### Computed density of states near the Fermi level, density, volume per atom and formation energy of crystals that contain ruthenium

Below are the density of states near the Fermi level, density, volume per atom and formation energy of 9 crystals that contain ruthenium, all calculated with rev-vdW-DF2 using VASP 6.6.1.

```
crystal    structure  DOS within 0.2 eV of the Fermi level (states/eV per atom)  density (g/cm³)  volume per atom (Å³)  formation energy (eV/atom)
Co3Ni2Ru       P-3m1                                                      1.327             9.70                11.274                        0.10
Fe7Ru          P-6m2                                                      1.186             9.72                10.506                        0.02
NbRu6Mo       P4/mmm                                                      1.047            11.54                14.304                       -0.06
AlRu       CsCl type                                                      0.808             7.95                13.377                       -0.63
RuWP2I2        P-6m2                                                      0.794             8.13                20.443                        0.20
RuAsBr         P-6m2                                                      0.727             6.90                20.519                        0.09
Ru2Br3Cl3       Amm2                                                      0.721             4.72                24.118                       -0.62
RuBiO3          P4mm                                                      0.509             9.26                12.836                       -1.00
RuSnN2           R3m                                                      0.416             6.76                15.226                        0.36
```

- Crystals with a higher density of states near the Fermi level mostly have a higher density as well.
- The tendency does not hold for Co3Ni2Ru and NbRu6Mo. With 1.327 states/eV per atom against 1.047 states/eV per atom, Co3Ni2Ru has the higher density of states near the Fermi level, but its density, 9.70 g/cm³, is lower than that of NbRu6Mo, 11.54 g/cm³.
- The density of states near the Fermi level is highest for Co3Ni2Ru (1.327 states/eV per atom) and lowest for RuSnN2 (0.416 states/eV per atom).